We calculate the outward shift of the neighbours and defect formation energy of 10 point defects in crystals that contain phosphorus with PET-OMAD-S, using UPET, and collect the results in the table below.

```
crystal,crystal structure,defect,mean outward shift of neighbours (Å),defect formation energy (eV)
InP,rock salt,"In vacancy, cell of 31 atoms",0.1,2.181
Mg2Ni3P,R-3m,"P vacancy, cell of 23 atoms",0.0,3.133
TiWPC,P-6m2,"P vacancy (next to 6 Ti), cell of 31 atoms",0.0,2.666
ZrZn4As2P2,P4/mmm,"P-on-Zn antisite, cell of 36 atoms",0.0,0.675
Al2GaP3,C222,"Al vacancy (site 3 of 3), cell of 23 atoms",-0.1,4.756
YPbPSe,P4/mmm,"P-on-Se antisite, cell of 32 atoms",-0.1,0.916
GaIn2AsP2,P3m1,"P vacancy (next to 3 Ga and 1 In), cell of 23 atoms",-0.1,2.445
Al2Ga2AsP3,Pm,"As vacancy (next to 4 Ga), cell of 31 atoms",-0.2,2.815
Ga2SbP,P-4m2,"P-on-Sb antisite, +1% biaxial strain in the (001) plane, cell of 32 atoms",-0.2,-0.522
Ga6Sb3As2P,Cm,"Ga vacancy (site 6 of 6), cell of 23 atoms",-0.3,2.307
```

Across the table, the outward shift of the neighbours does not follow the defect formation energy in any clear way. The highest defect formation energy belongs to the Al vacancy in Al2GaP3, with 4.756 eV. At the other end, the defect formation energy of the P-on-Sb antisite in Ga2SbP is lowest, with -0.522 eV. The defect energies describe neutral defects, with atoms exchanged with the pure elements.